Each of the 11 crystals of four elements in this table has its volume per atom and formation energy from a PBEsol calculation run in GPAW.

\begin{tabular}{lrrr}
\hline
crystal & structure & volume per atom (Å³) & formation energy (eV/atom) \\
\hline
ZrTiSi2O8 & I-4m2 & 10.4 & -2.998 \\
NaVCuO4 & Cmcm & 11.8 & -1.706 \\
Zr2HfCN2 & P3m1 & 12.0 & -1.651 \\
Ba2ScTaO6 & Fm-3m & 13.8 & -3.269 \\
NbIr2MoSi2 & Pmc2\_1 & 14.3 & -0.718 \\
CaNiAgP2 & I-4m2 & 16.0 & -0.582 \\
SrMgCuAs2 & P3m1 & 22.3 & -0.622 \\
Cd2HgSeS2 & Imm2 & 26.0 & -0.484 \\
ZnPbSeS & Pmm2 & 27.6 & -0.413 \\
CdSn3Pb2Te6 & P4/mmm & 31.0 & -0.297 \\
Pb4TeSe2S & P3m1 & 35.9 & -0.334 \\
\hline
\end{tabular}

Crystals with a higher formation energy tend to have a larger volume per atom as well. The rule does not hold for every pair. NaVCuO4 has a higher formation energy than Ba2ScTaO6 (-1.706 eV/atom against -3.269 eV/atom), yet a smaller volume per atom (11.8 Å³ against 13.8 Å³). Among the 3 crystals that contain lead, the mean volume per atom is 31.5 Å³, compared with 15.8 Å³ among the others. No other crystal in the table reaches the volume per atom of Pb4TeSe2S, 35.9 Å³, and none falls below that of ZrTiSi2O8, 10.4 Å³.